Ionisation energy, band gap and electron affinity of films that contain oxygen

We consider 6 films that contain oxygen. Their ionisation energy, band gap and electron affinity were calculated at the HSE06+D3(BJ)-ATM level with the unnamed plane-wave code and are listed in the table. The calculations start from structures that had been relaxed with PBE.

```
crystal	crystal structure	film	ionisation energy (eV)	band gap (eV)	electron affinity (eV)
LaAgSO(100)	P4/nmm	16.4 Å	4.5	2.0	2.5
InGaZnO4(11-20)	R3m	5.0 Å	6.8	2.6	4.2
Mg3ZnO4(11-20)	R-3m	6.0 Å	5.7	2.9	2.8
SnSiO4(100)	P-42_1m	9.1 Å	8.6	3.6	5.0
TiO2(001)	P2_1/c	10.0 Å	8.7	4.3	4.4
LiLaTiO4(100)	P4/nmm	7.5 Å	6.0	4.5	1.5
```

A higher ionisation energy is mostly accompanied by a larger electron affinity in this set, though not in every case. TiO2(001) runs against this trend. Its ionisation energy is higher than that of SnSiO4(100) (8.7 eV against 8.6 eV), yet its electron affinity is smaller (4.4 eV against 5.0 eV). Among these crystals, TiO2(001) has the highest ionisation energy, 8.7 eV, and LaAgSO(100) the lowest, 4.5 eV.